Here are 9 point defects in crystals that contain indium, each with its change in volume per atom, density of states near the Fermi level and distance to the site's neighbours as calculated with HSEsol in the unnamed code.

```
crystal    crystal structure                      defect  change in volume (%)  DOS within 0.4 eV of the Fermi level (states/eV per atom)  mean distance to neighbours (Å)
In                    I4/mmm                    12.5% Gd                 -1.73                                                      0.414                            3.281
In2Pt           antifluorite  Co-doped, cell of 24 atoms                 -1.50                                                      0.362                            2.634
InNi               CsCl type  Al-doped, cell of 32 atoms                 -1.18                                                      0.309                            2.544
Ca2In8Ag              P4/mmm  Ge-doped, cell of 44 atoms                 -0.52                                                      0.358                            3.242
In2Ag                 I4/mcm  Au-doped, cell of 24 atoms                 -0.16                                                      0.322                            2.898
ScInPdPt               F-43m  Cd-doped, cell of 32 atoms                 -0.14                                                      0.378                            2.823
In3Au4Sn3               P3m1  Ag-doped, cell of 30 atoms                  0.14                                                      0.312                            2.831
InP                rock salt  Cl-doped, cell of 32 atoms                  1.13                                                      0.297                            2.854
In8As5N3               I-4m2  Te-doped, cell of 32 atoms                  1.75                                                      0.074                            2.751
```

As a rule, a higher density of states near the Fermi level comes with a smaller change in volume per atom here, with some exceptions. Cd-doped ScInPdPt and Al-doped InNi are an exception. Cd-doped ScInPdPt has a higher density of states near the Fermi level than Al-doped InNi (0.378 states/eV per atom and 0.309 states/eV per atom), but a larger change in volume per atom (-0.14 % and -1.18 %). The range of density of states near the Fermi level runs from 0.074 states/eV per atom for Te-doped In8As5N3 up to 0.414 states/eV per atom for In with 12.5% Gd.